Calculated net spin moment per atom, density and volume per atom of crystals that contain manganese

For this exercise we take 6 crystals that contain manganese and tabulate their net spin moment per atom, density and volume per atom, values that were calculated with SOGGA using VASP 6.6.1. The mean atomic mass is fixed by the formula, so it is not among the calculated results.

```
crystal     structure  net moment per atom (μB)  density (g/cm³)  mean atomic mass (u)  volume per atom (Å³)
Mn3Ge        P6_3/mmc                       1.1             8.64                    59                11.415
Mn3Ni7PdPt       Pmmm                       1.2            10.50                    73                11.558
MnCo2Sn       Heusler                       1.3             9.50                    73                12.732
TiMnCo4Sn2     P4/nmm                       0.9             9.12                    72                13.110
TiMnCo4Sn2     P4/mmm                       0.9             9.11                    72                13.116
MnSe        NiAs type                       1.9             6.59                    67                16.865
```

The net spin moment per atom does not follow the density in any obvious way here. Taking the 3 crystals that contain tin as one group, we find a mean net spin moment per atom of 1.0 μB, and for all other crystals 1.4 μB.